The table lists the distance to the site's neighbours and change in volume per atom of 14 point defects in crystals that contain tungsten, all calculated with PET-OMat-S+D3(BJ) in UPET.

<table>
<tr><th>crystal</th><th>crystal structure</th><th>defect</th><th>mean distance to neighbours (Å)</th><th>change in volume (%)</th></tr>
<tr><td>W4Se3S5</td><td>P3m1</td><td>Cl-doped, cell of 36 atoms</td><td>2.52</td><td>0.3</td></tr>
<tr><td>W2Mo2Se7S</td><td>Cm</td><td>12.5% V</td><td>2.47</td><td>-0.3</td></tr>
<tr><td>W2TeS3</td><td>P-3m1</td><td>25% In</td><td>2.59</td><td>4.7</td></tr>
<tr><td>W3MoSe6S2</td><td>P3m1</td><td>Cl-doped, cell of 36 atoms</td><td>2.50</td><td>0.4</td></tr>
<tr><td>W4Te3Se5</td><td>P3m1</td><td>Ga-doped, cell of 36 atoms</td><td>2.69</td><td>0.7</td></tr>
<tr><td>W3MoTe4Se4</td><td>Cm</td><td>25% Sb</td><td>2.77</td><td>-1.2</td></tr>
<tr><td>WSe2</td><td>P6_3/mmc</td><td>P-doped, cell of 24 atoms</td><td>2.45</td><td>-0.9</td></tr>
<tr><td>W4TeSe7</td><td>P3m1</td><td>I-doped, cell of 36 atoms</td><td>2.75</td><td>1.2</td></tr>
<tr><td>WS2</td><td>P6_3/mmc</td><td>Te-doped, cell of 24 atoms</td><td>2.57</td><td>3.5</td></tr>
<tr><td>WTeSe</td><td>P-6m2</td><td>Mo-doped, cell of 24 atoms</td><td>2.70</td><td>-0.2</td></tr>
<tr><td>WMoSe2S2</td><td>P3m1</td><td>Bi-doped, +1.5% biaxial strain in the (0001) plane, cell of 24 atoms</td><td>2.85</td><td>2.3</td></tr>
<tr><td>WMoTeSe3</td><td>P3m1</td><td>25% In</td><td>2.72</td><td>2.7</td></tr>
<tr><td>MgZnW2O8</td><td>P2</td><td>Cl-doped, cell of 24 atoms</td><td>2.34</td><td>5.6</td></tr>
<tr><td>WMoTe2S2</td><td>P3m1</td><td>8.33% Cl</td><td>2.53</td><td>0.4</td></tr>
</table>

Knowing the change in volume per atom of a crystal here says little about its distance to the site's neighbours. The change in volume per atom spans from -1.2 % for W3MoTe4Se4 with 25% Sb to 5.6 % for Cl-doped MgZnW2O8.